### Crystals that contain phosphorus: calculated minimum direct gap, effective electron mass and effective hole mass

The minimum direct gap, effective electron mass and effective hole mass in this table belong to 7 crystals that contain phosphorus and result from calculations with PW91 in FLEUR MaX-R8.1. You start from structures that were already relaxed with PBEsol. You do not need a calculation for the mean atomic mass, since the formula already gives it.

```json
[
  {"crystal": "KPb2PCl2 (P-6m2)", "minimum direct gap (eV)": 0.6, "mean atomic mass (u)": 93, "electron mass (mₑ)": 0.574, "hole mass (mₑ)": 0.61},
  {"crystal": "AlP (zinc blende)", "minimum direct gap (eV)": 3.3, "mean atomic mass (u)": 29, "electron mass (mₑ)": 0.326, "hole mass (mₑ)": 0.35},
  {"crystal": "Al3As2P (P3m1)", "minimum direct gap (eV)": 2.2, "mean atomic mass (u)": 44, "electron mass (mₑ)": 0.325, "hole mass (mₑ)": 0.28},
  {"crystal": "GaP (wurtzite)", "minimum direct gap (eV)": 1.4, "mean atomic mass (u)": 50, "electron mass (mₑ)": 0.182, "hole mass (mₑ)": 0.26},
  {"crystal": "Al2InSbP2 (P3m1)", "minimum direct gap (eV)": 0.5, "mean atomic mass (u)": 59, "electron mass (mₑ)": 0.116, "hole mass (mₑ)": 0.22},
  {"crystal": "GaP (zinc blende)", "minimum direct gap (eV)": 1.8, "mean atomic mass (u)": 50, "electron mass (mₑ)": 0.321, "hole mass (mₑ)": 0.21},
  {"crystal": "InP (zinc blende)", "minimum direct gap (eV)": 0.6, "mean atomic mass (u)": 73, "electron mass (mₑ)": 0.050, "hole mass (mₑ)": 0.12}
]
```

The minimum direct gap ranges from 0.5 eV for Al2InSbP2 up to 3.3 eV for AlP. As the mean atomic mass rises, the minimum direct gap tends to fall. Compare KPb2PCl2 and Al2InSbP2: the mean atomic mass is 93 u for KPb2PCl2 and 59 u for Al2InSbP2, while the minimum direct gap is 0.6 eV and 0.5 eV. So KPb2PCl2 has the higher mean atomic mass but a larger minimum direct gap. Go down the group in AlP 3.3 eV, GaP (zinc blende) 1.8 eV, InP 0.6 eV, and the minimum direct gap decreases each time. Averaged over the 3 crystals that contain aluminium, the minimum direct gap comes to 2.0 eV. The other crystals give a mean of 1.1 eV.